This table gives calculated values, not measured ones: the density, formation energy and mean nearest-neighbour distance of 19 crystals of space group F-43m, obtained with MACE-MPA-0 in MACE. The mean atomic mass column derives from the formula of each crystal, not from the calculations.

| crystal | mean atomic mass (u) | density (g/cm³) | formation energy (eV/atom) | mean nearest-neighbour distance (Å) |
|---|---|---|---|---|
| BaTiSnPbO6 | 60.7 | 7.463 | −2.38 | 2.173 |
| BaCaYAsO6 | 43.7 | 5.319 | −2.66 | 2.108 |
| SrCaDySbO6 | 50.8 | 5.792 | −2.74 | 2.199 |
| Cr4FeCuS8 | 41.7 | 3.975 | −0.59 | 2.302 |
| InAgPdRe | 128.8 | 12.479 | 0.52 | 2.813 |
| BaSeO4 | 46.7 | 4.154 | −1.65 | 1.918 |
| EuHfTiPbO6 | 68.2 | 8.516 | −2.99 | 2.164 |
| GaMo4S8 | 54.6 | 4.958 | −0.78 | 2.338 |
| ZrInNi4 | 73.5 | 8.808 | −0.38 | 2.587 |
| CaLiIn2 | 69.2 | 4.792 | −0.31 | 3.146 |
| BaSrZrNbO6 | 50.5 | 5.780 | −3.12 | 2.237 |
| Cr4CdFeS8 | 45.2 | 4.019 | −0.61 | 2.379 |
| ScAl6GaN8 | 24.3 | 3.576 | −1.31 | 1.925 |
| KLaZrHfO6 | 54.4 | 6.326 | −3.28 | 2.237 |
| CaLiZn2 | 44.4 | 3.905 | −0.16 | 2.906 |
| ZrSiO4 | 30.6 | 2.102 | −3.06 | 1.692 |
| BaTeO4 | 54.8 | 4.181 | −1.53 | 2.088 |
| SrCaHfGeO6 | 47.5 | 6.365 | −2.95 | 2.098 |
| CuAuPtSn | 143.6 | 13.925 | −0.13 | 2.812 |

InAgPdRe has the highest formation energy in the table, at 0.52 eV/atom, and KLaZrHfO6 the lowest, at −3.28 eV/atom. Ranking the crystals by mean nearest-neighbour distance and by formation energy gives broadly similar orders, with a larger mean nearest-neighbour distance usually meaning a higher formation energy. KLaZrHfO6 departs from this tendency: its mean nearest-neighbour distance is larger than that of BaSeO4 (2.237 Å against 1.918 Å), yet its formation energy is lower (−3.28 eV/atom against −1.65 eV/atom). The 10 crystals that contain oxygen have a mean formation energy of −2.64 eV/atom, the others a mean of −0.42 eV/atom.